### Point defects in crystals that contain aluminium and their maximum atomic spin moment and maximum gap near the Fermi level

The table holds calculated maximum atomic spin moment and maximum gap near the Fermi level. It covers 10 point defects in crystals that contain aluminium. The calculations used rSCAN in GPAW. The geometries come from an earlier relaxation with PBEsol.

| crystal | crystal structure | defect | max. spin moment of an atom (μB) | max. gap near the Fermi level (eV) |
|---|---|---|---|---|
| Al3AsP2 | P3m1 | P interstitial, −1.2% biaxial strain in the (0001) plane, cell of 25 atoms | 0.244 | 0.355 |
| Al4GaInP6 | C222 | P vacancy (next to 4 Al), cell of 23 atoms | 0.077 | 0.632 |
| AlP | Imm2 | P vacancy, −1% biaxial strain in the (110) plane, cell of 31 atoms | 0.098 | 1.164 |
| Al2AsP | R3m | As vacancy, +1.2% biaxial strain in the (0001) plane, cell of 51 atoms | 0.142 | 1.190 |
| AlGa2P3 | P3m1 | Al vacancy (site 1 of 2), cell of 35 atoms | 0.212 | 1.226 |
| GaAl3N4 | P-43m | Si-doped, cell of 32 atoms | 0.207 | 1.266 |
| GaAlP2 | P3m1 | Al vacancy (site 2 of 3), cell of 35 atoms | 0.221 | 1.345 |
| Al2GaN3 | P3m1 | Al vacancy (site 2 of 2), cell of 23 atoms | 0.266 | 1.437 |
| LiAlS2 | R3m | Pb-doped, cell of 28 atoms | 0.245 | 1.843 |
| ScAlGa2O6 | R3 | 16.7% N | 0.293 | 2.635 |

ScAlGa2O6 with 16.7% N has the largest maximum gap near the Fermi level in the table, 2.635 eV. The P interstitial in Al3AsP2 has the smallest maximum gap near the Fermi level, 0.355 eV. In most cases a larger maximum gap near the Fermi level goes with a larger maximum atomic spin moment. This is a tendency, not a law.

An exception: the As vacancy in Al2AsP has a larger maximum gap near the Fermi level than the P interstitial in Al3AsP2 (1.190 eV against 0.355 eV). Its maximum atomic spin moment is smaller all the same (0.142 μB against 0.244 μB). Split the table. The 6 crystals that contain phosphorus average 0.985 eV in maximum gap near the Fermi level. The others average 1.795 eV.